The table lists the distance to the site's neighbours and change in volume per atom of 8 point defects in crystals that contain germanium, which we calculate with PBEsol in GPAW 26.7.0.

| crystal | crystal structure | defect | mean distance to neighbours (Å) | change in volume (%) |
|---|---|---|---|---|
| Ti2GeC | P6_3/mmc | 25% Si | 2.645 | 5.1 |
| Ge3Sn | P3m1 | 25% In | 2.632 | -0.3 |
| Si4GeSn3 | P3m1 | 8.33% In | 2.547 | -0.2 |
| Si3Ge5Sn3C | P3m1 | P-doped, cell of 36 atoms | 2.431 | -0.4 |
| Si3Ge | P-6m2 | 1.85% P | 2.385 | -0.2 |
| SiGe5N8 | Pm | Ce-doped, cell of 28 atoms | 2.143 | 4.5 |
| Sc2AgGeN4 | P-6m2 | Mo-doped, cell of 32 atoms | 1.996 | 0.4 |
| Ge3N4 | P6_3/m | 16.7% Al | 1.855 | 0.6 |

In this table, the change in volume per atom and the distance to the site's neighbours show no clear relation.